Calculated values of work function and density of states near the Fermi level for films with (100) faces

Listed below are 10 films with (100) faces. For each, the work function and density of states near the Fermi level were obtained by calculation with PBEsol in PySCF. Before these calculations, the structures were relaxed with PBE.

| crystal | crystal structure | film | work function (eV) | DOS within 0.2 eV of the Fermi level (states/eV per atom) |
|---|---|---|---|---|
| IrTe2(100) | – | 10 Å, Te at the surface | 4.804 | 0.520 |
| Al4Cu3Ir2(100) | – | 9 Å, Ir at the surface | 5.122 | 0.471 |
| InBi(100) | P4/nmm | 14.9 Å | 4.113 | 0.432 |
| PdPtSiGe(100) | Pmn2_1 | 7.2 Å | 4.657 | 0.435 |
| Ir3Te4S2(100) | – | 10 Å, S at the surface | 5.332 | 0.660 |
| W2MoSi6(100) | C2/m | 11.8 Å | 4.875 | 0.348 |
| Ir3Te4Se2(100) | – | 10 Å, Se at the surface | 5.218 | 0.671 |
| RhGe(100) | Pnma | 8.6 Å | 4.679 | 0.681 |
| WMo(100) | Cmmm | 11.1 Å | 4.134 | 0.898 |
| Al2Cu(100) | – | 9 Å, Al at the surface | 4.128 | 0.369 |

For the crystals in the table, the work function does not follow the density of states near the Fermi level in any evident way. The density of states near the Fermi level ranges from 0.348 states/eV per atom for W2MoSi6(100) to 0.898 states/eV per atom for WMo(100).